# Table of mean nearest-neighbour distance, band gap and effective electron mass for crystals that contain indium

We computed the mean nearest-neighbour distance, band gap and effective electron mass of 11 crystals that contain indium at the rSCAN level in VASP 6.6.1, and the table gathers the values.

| crystal | structure | mean nearest-neighbour distance (Å) | band gap (eV) | electron mass (mₑ) |
|---|---|---|---|---|
| Al2GaIn2Sb5 | Cm | 2.70 | 0.714 | 0.05 |
| AlIn2N3 | P3m1 | 2.02 | 0.736 | 0.12 |
| ScIn2N3 | P3m1 | 2.13 | 1.032 | 0.17 |
| InAlN2 | P3m1 | 1.95 | 1.409 | 0.18 |
| SrIn2Se4 | Cccm | 2.68 | 2.196 | 0.23 |
| LiInTe2 | I-42d | 2.78 | 1.866 | 0.24 |
| Mg2Sc2GaInC4 | I-42m | 2.23 | 0.794 | 0.26 |
| Al3InP4 | R3m | 2.38 | 1.476 | 0.34 |
| GaInBi2O6 | P-6m2 | 2.09 | 1.608 | 0.40 |
| ScInO3 | C2/m | 2.05 | 3.538 | 0.43 |
| Rb2InAgF6 | Fm-3m | 2.32 | 2.205 | 0.47 |

Crystals with a larger effective electron mass mostly show a larger band gap too, although not every pair need follow this. The trend does not hold for Al3InP4 and SrIn2Se4. Although the effective electron mass of Al3InP4 is larger (0.34 mₑ versus 0.23 mₑ), its band gap (1.476 eV) is smaller than that of SrIn2Se4 (2.196 eV). The effective electron mass ranges from 0.05 mₑ for Al2GaIn2Sb5 to 0.47 mₑ for Rb2InAgF6.

It should be kept in mind that calculations like these do not show whether each of these crystals can be made, and some have so far existed only on paper.